Debye temperature, longitudinal speed of sound and Young's modulus of crystals of space group Cm that contain phosphorus

The table below lists the Debye temperature, longitudinal speed of sound and Young's modulus of 15 crystals of space group Cm that contain phosphorus, calculated with GFN1-xTB in tblite 0.8.0.

| crystal | elastic Debye temperature (K) | longitudinal speed of sound (km/s) | Young's modulus (GPa) |
|---|---|---|---|
| In6SbAs3P2 | 189 | 3.795 | 43.26 |
| In6SbAsP4 | 215 | 4.159 | 51.47 |
| Ga4SbAsP2 | 301 | 4.769 | 80.23 |
| AlGa3In2As3P3 | 295 | 4.775 | 77.30 |
| Ga3In3AsP5 | 294 | 4.917 | 76.91 |
| Al4Ga4As5PN2 | 346 | 5.018 | 87.84 |
| Al5GaAs5P | 331 | 5.237 | 78.00 |
| GaInP2 | 323 | 5.240 | 87.14 |
| Al2GaAs2P | 345 | 5.335 | 83.69 |
| Al6As5P | 339 | 5.425 | 76.80 |
| Al3Ga3As2P4 | 370 | 5.540 | 88.03 |
| Ga5InP6 | 359 | 5.547 | 96.40 |
| Al3As2P | 367 | 5.736 | 82.51 |
| Al5AsP4 | 449 | 6.762 | 93.17 |
| B3AsP2 | 845 | 9.447 | 315.44 |

Looking down the columns, the crystals with the higher Young's modulus usually also have the higher Debye temperature. Compare Ga4SbAsP2 and Al6As5P: the Young's modulus is higher for Ga4SbAsP2 (80.23 GPa, against 76.80 GPa), but the Debye temperature is lower (301 K, against 339 K). Al4Ga4As5PN2 and Al3As2P go against the tendency as well: Al4Ga4As5PN2 has the higher Young's modulus (87.84 GPa against 82.51 GPa), yet its Debye temperature of 346 K is lower than the 367 K of Al3As2P. The lowest Young's modulus belongs to In6SbAs3P2, at 43.26 GPa. The highest belongs to B3AsP2, at 315.44 GPa.